Below, the net spin moment per atom and orbital moment of the most magnetic element are listed for 9 crystals of three elements. These values were obtained from calculations with LDA in GPAW 26.7.0.

```
crystal            net moment per atom (μB)  orbital moment of the most magnetic element (μB)
CrCo2Ge (Heusler)                     0.970                                           -0.0025
MnAu2Sn (Heusler)                     1.012                                            0.0022
MnInPd2 (Heusler)                     1.021                                            0.0230
MnNi6Sn (P4/mmm)                      0.485                                            0.0345
MnGaNi2 (I4/mmm)                      0.950                                            0.0405
Fe2CoGe (F-43m)                       1.188                                            0.0474
MnFe2Co (P4/mmm)                      1.635                                            0.0574
MnFe3Co2 (P-3m1)                      1.894                                            0.0629
Co2NiRh (Pmm2)                        1.109                                            0.0763
```

Of all crystals listed, Co2NiRh has the highest orbital moment of the most magnetic element, at 0.0763 μB, and CrCo2Ge the lowest, at -0.0025 μB. Where the orbital moment of the most magnetic element is higher, the net spin moment per atom is mostly larger too.

Against this tendency, MnNi6Sn has a higher orbital moment of the most magnetic element than CrCo2Ge (0.0345 μB against -0.0025 μB) and still a smaller net spin moment per atom (0.485 μB against 0.970 μB). Likewise, MnGaNi2 does not follow the tendency when set beside MnAu2Sn. At 0.0405 μB, its orbital moment of the most magnetic element is higher than the 0.0022 μB of MnAu2Sn, while its net spin moment per atom (0.950 μB) is smaller than that of MnAu2Sn (1.012 μB). For the 3 crystals that contain iron, the mean orbital moment of the most magnetic element is 0.0559 μB. For the remaining ones, it is 0.0290 μB.